Shear modulus and elastic constant C11 of crystals that contain oxygen

This entry records shear modulus and elastic constant C11 for 13 crystals that contain oxygen. None of the values are measured: each comes from a SevenNet-l3i5 calculation in SevenNet.

| crystal | structure | shear modulus (GPa) | C11 (GPa) |
|---|---|---|---|
| Sr3Ti2NbO9 | P4/mmm | 84 | 298.3 |
| CaHf2PbO6 | P4/mmm | 83 | 334.4 |
| MgTiO3 | cubic perovskite | 83 | 341.2 |
| Ba2TiTaO6 | Fm-3m | 79 | 243.3 |
| NbGaPb2O6 | P4/mmm | 77 | 277.0 |
| TaRuPb2O6 | Fm-3m | 70 | 323.1 |
| Nb4TlO5F | P4/mmm | 60 | 351.9 |
| AlGaO3 | cubic perovskite | 46 | 249.5 |
| La3AlO6 | R32 | 43 | 192.4 |
| Zn4SiSnO8 | F-43m | 39 | 181.4 |
| BaSrTaInO6 | F-43m | 38 | 253.7 |
| La2O3 | P-3m1 | 32 | 190.6 |
| CaZnO2 | R3m | 20 | 128.7 |

Taken across the table, the crystals with the higher elastic constant C11 mostly show the higher shear modulus too. Compare Nb4TlO5F and Sr3Ti2NbO9. Although Nb4TlO5F has the higher elastic constant C11 (351.9 GPa, with 298.3 GPa for Sr3Ti2NbO9), its shear modulus is lower, at 60 GPa against 84 GPa.

Of the crystals listed, 3 contain titanium. Their mean shear modulus is 82 GPa, whilst the others come to 51 GPa. Shear modulus runs from 20 GPa for CaZnO2 up to 84 GPa for Sr3Ti2NbO9.